Here the calculated mean nearest-neighbour distance and band gap are shown for 15 crystals of space group P2_1/m that contain sulfur. The values come from PBEsol calculations carried out in Quantum ESPRESSO 7.5. No calculation is involved in the mean atomic mass, which is obtained from the formula.

```
crystal   mean nearest-neighbour distance (Å)  band gap (eV)  mean atomic mass (u)
ScTlSeS                                 2.737          0.468                    90
ZrHfS4                                  2.548          0.869                    66
HfTiS4                                  2.466          0.498                    59
ZrTiS4                                  2.465          0.420                    45
Mo2SbS2                                 2.442          0.000                    76
TiMoS3                                  2.381          0.000                    48
TaVS5                                   2.181          0.522                    56
BaCSIN                                  2.066          3.277                    64
BaCSNCl                                 1.992          3.910                    46
KHS                                     1.874          3.247                    24
BaSO3                                   1.785          4.267                    43
NaHS                                    1.775          3.130                    19
SrSO3                                   1.754          4.318                    34
BaPbS2O6                                1.752          3.584                    50
PbSO3                                   1.750          3.260                    57
```

In this table, a larger mean nearest-neighbour distance mostly goes along with a smaller band gap. This does not hold for ZrHfS4 and TiMoS3. Although ZrHfS4 has the larger mean nearest-neighbour distance of the two (2.548 Å against 2.381 Å), its band gap is larger, at 0.869 eV against 0.000 eV. The mean nearest-neighbour distance ranges from 1.750 Å for PbSO3 to 2.737 Å for ScTlSeS.

Measured band gaps are usually larger than those calculated with PBEsol.